On the electron affinity, band gap and ionisation energy of films with (11-20) faces

The table below collects the electron affinity, band gap and ionisation energy of 7 films with (11-20) faces, all of which were calculated with HSE06 in VASP 6.6.1. The calculations start from crystal structures that had already been relaxed with PBEsol.

```
crystal            crystal structure                   film  electron affinity (eV)  band gap (eV)  ionisation energy (eV)
ScGaN2(11-20)                   P3m1                  5.0 Å                    2.46            2.6                   5.072
Mg2TeS(11-20)                      –  9 Å, S at the surface                    3.04            3.6                   6.621
Mg3Te2S(11-20)                 P-3m1                  4.0 Å                    3.15            2.4                   5.594
Zn2CdTe2Se(11-20)               P3m1                  8.5 Å                    3.38            2.5                   5.899
GaInSb2(11-20)                  P3m1                  8.9 Å                    3.63            1.5                   5.112
HgCdTe2(11-20)                   R3m                  9.2 Å                    3.87            1.6                   5.516
Cd2AsCl(11-20)                   R3m                  8.8 Å                    4.00            1.6                   5.569
```

The largest electron affinity in the table is found for Cd2AsCl(11-20), namely 4.00 eV, and the smallest for ScGaN2(11-20), namely 2.46 eV. On the whole, crystals with a larger electron affinity tend to have a smaller band gap, although the tendency is not without exceptions. The comparison between Cd2AsCl(11-20) and GaInSb2(11-20) does not fit this picture. The electron affinity of Cd2AsCl(11-20) is 4.00 eV, larger than the 3.63 eV of GaInSb2(11-20), but the band gap of Cd2AsCl(11-20) is larger, at 1.6 eV compared with 1.5 eV. Taken as a group, the 3 crystals that contain cadmium show a mean electron affinity of 3.75 eV, compared with 3.07 eV for the others.